Below you'll find density of states near the Fermi level and volume per atom of 9 crystals that contain copper, as calculated with PBE in CP2K 2026.2. Keep in mind that the mean atomic mass is simply worked out from the formula.

```
crystal             DOS within 0.2 eV of the Fermi level (states/eV per atom)  mean atomic mass (u)  volume per atom (Å³)
CuTe (zinc blende)                                                      0.798                    96                 26.06
Cu4Au (R-3m)                                                            0.320                    90                 13.59
CoCuSn2 (P-6m2)                                                         0.820                    90                 18.64
Cu3AuGe4 (P2/m)                                                         0.347                    85                 17.17
Cu2Rh (I4/mmm)                                                          1.107                    77                 12.92
CsCuCl3 (P6_3/mmc)                                                      0.788                    61                 28.70
AlNiCu (Pmmm)                                                           0.438                    50                 14.55
AlCu (P-1)                                                              0.218                    45                 14.19
Al2Cu (CdI2 type)                                                       0.245                    39                 14.79
```

CsCuCl3 has the largest volume per atom here (28.70 Å³), and Cu2Rh the smallest (12.92 Å³). There's no obvious connection between volume per atom and mean atomic mass in these numbers. Mean volume per atom: 14.51 Å³ for the 3 crystals that contain aluminium, 19.51 Å³ for all the others.